## Table of band gaps for crystals that contain lead

The band gaps of 9 crystals that contain lead follow. They were calculated with GPAW, using LDA. The atomic positions and cells were relaxed with r2SCAN before this step. Unlike the other columns, the mean atomic mass follows from the formula.

| crystal | structure | mean atomic mass (u) | band gap (eV) |
|---|---|---|---|
| Si5Ge6Pb | P3m1 | 65 | 0.0 |
| HfPbN2 | P4/nmm | 103 | 0.7 |
| GePb2C | R3m | 125 | 0.0 |
| Pd8SiPb3 | P-6m2 | 125 | 0.0 |
| Pb4SeS3 | Pmmm | 125 | 0.2 |
| BaZr2PbO6 | Cm | 62 | 3.3 |
| GeSnPb2 | P3m1 | 151 | 0.0 |
| SnPbO3 | cubic perovskite | 75 | 1.0 |
| HfSi3PbO9 | P-6c2 | 44 | 3.5 |

There is a negative tendency. Where the mean atomic mass is higher, the band gap is mostly smaller. An exception: Pb4SeS3 has a higher mean atomic mass than Si5Ge6Pb (125 u against 65 u). Its band gap is larger all the same (0.2 eV against 0.0 eV). Of the crystals listed, 3 contain oxygen. Mean band gap: 2.6 eV. Mean for the remainder: 0.1 eV.